We calculated the energy above the bulk, density of states near the Fermi level and mean nearest-neighbour distance of 10 sheets that contain selenium with rev-vdW-DF2, using VASP, and the results are given below.

```
crystal             form  energy above the bulk (J/m²)  DOS within 0.2 eV of the Fermi level (states/eV per atom)  mean nearest-neighbour distance (Å)
Pt3Te2Se4   single layer                          0.58                                                       0.27                                 2.59
GeTeSe          4 layers                          0.44                                                       0.71                                 2.70
SnPbTeSe2       2 layers                          0.44                                                       0.38                                 2.86
AlAgSb2Se5  single layer                          0.44                                                       0.23                                 2.72
NbTeSe          2 layers                          0.42                                                       1.04                                 2.67
TiSe2           5 layers                          0.42                                                       0.32                                 2.55
NbSnSe4     single layer                          0.38                                                       0.45                                 2.63
HfVSe4      single layer                          0.37                                                       0.46                                 2.56
MnSeS           2 layers                          0.36                                                       0.46                                 2.36
GaIn2SeS3   single layer                          0.27                                                       0.42                                 2.48
```

Of all entries, the energy above the bulk was highest for Pt3Te2Se4 (0.58 J/m²) and lowest for GaIn2SeS3 (0.27 J/m²). As a tendency, crystals with a higher energy above the bulk also showed a larger mean nearest-neighbour distance.

A counterexample was Pt3Te2Se4 compared with GeTeSe. Its energy above the bulk of 0.58 J/m² exceeded the 0.44 J/m² of GeTeSe, but its mean nearest-neighbour distance of 2.59 Å was smaller than the 2.70 Å of GeTeSe. For the crystals that contain tellurium, 4 in all, the mean energy above the bulk came to 0.47 J/m². The others averaged 0.37 J/m².